This table gives the density of states near the Fermi level and outward shift of the neighbours of 9 point defects in crystals that contain carbon. The values come from PBEsol calculations run in the unnamed plane-wave code.

```
crystal,crystal structure,defect,DOS within 0.4 eV of the Fermi level (states/eV per atom),mean outward shift of neighbours (Å)
Ge2Sn3C,P3m1,"Ge-on-C antisite, cell of 24 atoms",0.147,0.287
TiMo2SiC4,P3m1,"Mo vacancy (site 3 of 4), cell of 47 atoms",0.351,0.218
TiVC2,P4/mmm,"C vacancy (next to 4 Ti and 2 V), cell of 31 atoms",0.385,0.086
Nb2C,CdI2 type,"Nb vacancy, −1% biaxial strain in the (0001) plane, cell of 26 atoms",0.563,0.054
ZrHfCO,R3m,"Zr-on-Hf antisite, cell of 28 atoms",0.291,0.033
Ti2CN,R-3m,"N-on-C antisite, cell of 28 atoms",0.323,0.005
TiV3Al2C2,P3m1,"Al-on-Ti antisite, cell of 32 atoms",0.489,0.005
Nb2CN,Pmm2,"C-on-N antisite, cell of 32 atoms",0.541,0.000
WMo4C5,Amm2,"W-on-Mo antisite (site 2 of 2), cell of 30 atoms",0.204,-0.003
```

These data show no clear dependence of the outward shift of the neighbours on the density of states near the Fermi level. Among these crystals, the density of states near the Fermi level is highest for the Nb vacancy in Nb2C (0.563 states/eV per atom). It is lowest for the Ge-on-C antisite in Ge2Sn3C (0.147 states/eV per atom).